## Table of mean nearest-neighbour distance, surface energy and density of states near the Fermi level for films with (001) faces

I calculated the mean nearest-neighbour distance, surface energy and density of states near the Fermi level of 6 films with (001) faces with AM05, using SIESTA 5.4.2, and collected the results in the table below.

```
crystal,crystal structure,film,mean nearest-neighbour distance (Å),surface energy (J/m²),DOS within 0.2 eV of the Fermi level (states/eV per atom)
Fe(001),bcc,11.2 Å,2.4076,3.266,1.269
BaPb(001),Cmcm,14.4 Å,3.3731,0.543,0.554
Hf3C2N(001),I4/mmm,13.7 Å,2.2200,2.045,0.162
PdBiSb(001),P-1,6.3 Å,2.7724,0.406,0.530
NiSi(001),P2_13,11.3 Å,2.3125,1.250,0.359
CaBi2(001),Cmcm,11.3 Å,3.2289,0.620,0.639
```

On the whole, a higher surface energy goes with a smaller mean nearest-neighbour distance in this table. Against this tendency, the mean nearest-neighbour distance of Fe(001) (2.4076 Å) is larger than that of Hf3C2N(001) (2.2200 Å), although Fe(001) has a higher surface energy (3.266 J/m² against 2.045 J/m²). The surface energy is highest for Fe(001), at 3.266 J/m², and lowest for PdBiSb(001), at 0.406 J/m².